# Results for crystals that contain silver: net spin moments per atom

Here are 12 crystals that contain silver with their net spin moments per atom, calculated with r2SCAN using VASP 6.6.1. The crystal structures were relaxed with PBE+U before these calculations. The average atomic mass column needs no calculation beyond the formula itself.

```
crystal     structure  mean atomic mass (u)  net moment per atom (μB)
K2CrAgF6        Fm-3m                  35.2                     0.300
CrNiAgF6         C2/c                  36.9                     0.000
ZrFeAgF7         Cmcm                  38.8                     0.400
MnCr2Ag2O7    P-42_1m                  40.6                     0.583
KCrAgO3          Cmcm                  41.2                     0.000
VNiAg2F7         Imma                  41.7                     0.000
MnGaAgO4         Cmcm                  42.4                     0.428
NaMnAgO2         Cccm                  43.6                     0.000
Fe3Ag2TeO8        P-1                  45.6                     0.296
CrFeAg2O4          C2                  48.4                     0.083
TaNi3Ag2O8       R-3m                  50.1                     0.214
Rb2CrAg3O4       Ibam                  61.1                     0.190
```

Take VNiAg2F7 and MnGaAgO4. Their mean atomic mass is almost equal (41.7 u against 42.4 u), while their net spin moment per atom differs clearly (0.000 μB against 0.428 μB). As far as this table goes, knowing the mean atomic mass tells you little about the net spin moment per atom. The 3 crystals that contain nickel have a mean net spin moment per atom of 0.071 μB, and the others one of 0.253 μB.